## Calculated values: change in volume per atom and distance to the site's neighbours of point defects in crystals that contain indium

For 12 point defects in crystals that contain indium, the table gives the change in volume per atom and distance to the site's neighbours as calculated with WC in SIESTA.

```
crystal      crystal structure                                            defect  change in volume (%)  mean distance to neighbours (Å)
InBSbN                    P3m1  25% Si, −1.2% biaxial strain in the (0001) plane                  4.13                             1.96
InAs               zinc blende                        Te-doped, cell of 32 atoms                  2.13                             2.83
GaIn3P4                    R3m                                          6.25% Se                  1.67                             2.66
GaIn2P3                   P3m1                                          8.33% Ge                  0.84                             2.59
InCuTe2                  I-42d                                          12.5% Bi                  0.78                             2.74
LaInPt                   P-62m                                          16.7% Pb                  0.77                             3.25
InN                zinc blende                         C-doped, cell of 32 atoms                  0.39                             2.18
InSb               zinc blende                        Ge-doped, cell of 32 atoms                 −0.37                             2.72
ScAl2InN4                 R-3m                                          12.5% Si                 −0.68                             2.01
GaInO3                P6_3/mmc                                            25% Ge                 −0.99                             2.16
AlIn3SbAsP2                 Pm                                          8.33% Zn                 −2.10                             2.49
InBi                    P4/nmm                                            25% Sn                 −3.32                             3.22
```

InBSbN with 25% Si has the largest change in volume per atom in the table (4.13 %), and InBi with 25% Sn has the smallest change in volume per atom (−3.32 %). No clear relation between change in volume per atom and distance to the site's neighbours appears in these data.